### Computed formation energy and minimum direct gap of selected crystals that contain rubidium

Calculations with PBE in ABINIT 10.8.3 provided the formation energy and minimum direct gap of the 9 crystals that contain rubidium in the table. The column of mean atomic masses follows from the formulas and requires no calculation of the crystals.

| crystal | structure | mean atomic mass (u) | formation energy (eV/atom) | minimum direct gap (eV) |
|---|---|---|---|---|
| Rb5ICl4 | P4/mmm | 69.60 | -1.7942 | 3.8 |
| RbAlO2 | Pna2_1 | 36.11 | -2.5118 | 3.8 |
| RbYHf2O6 | P4/mmm | 62.73 | -3.1029 | 3.4 |
| Rb4TeS | R-3m | 83.59 | -1.0032 | 1.9 |
| RbAgSe | I4/mmm | 90.77 | -0.6843 | 1.8 |
| Rb4PdPtF12 | R-3m | 48.41 | -2.1389 | 1.7 |
| Rb2SnI4BrCl | I4mm | 101.40 | -1.1349 | 0.4 |
| Rb3K3Cu2O2 | P-4m2 | 53.28 | -0.3801 | 0.2 |
| Rb3K3Ag2O2 | P-4m2 | 62.14 | -0.5503 | 0.2 |

In general, the formation energy is lower where the minimum direct gap is larger. Rb4TeS and Rb4PdPtF12 do not follow this trend. Rb4TeS has the larger minimum direct gap (1.9 eV against 1.7 eV), but its formation energy is higher (-1.0032 eV/atom against -2.1389 eV/atom). A further exception is RbAgSe: its minimum direct gap of 1.8 eV is larger than that of Rb2SnI4BrCl (0.4 eV), yet its formation energy of -0.6843 eV/atom is higher than that of Rb2SnI4BrCl (-1.1349 eV/atom).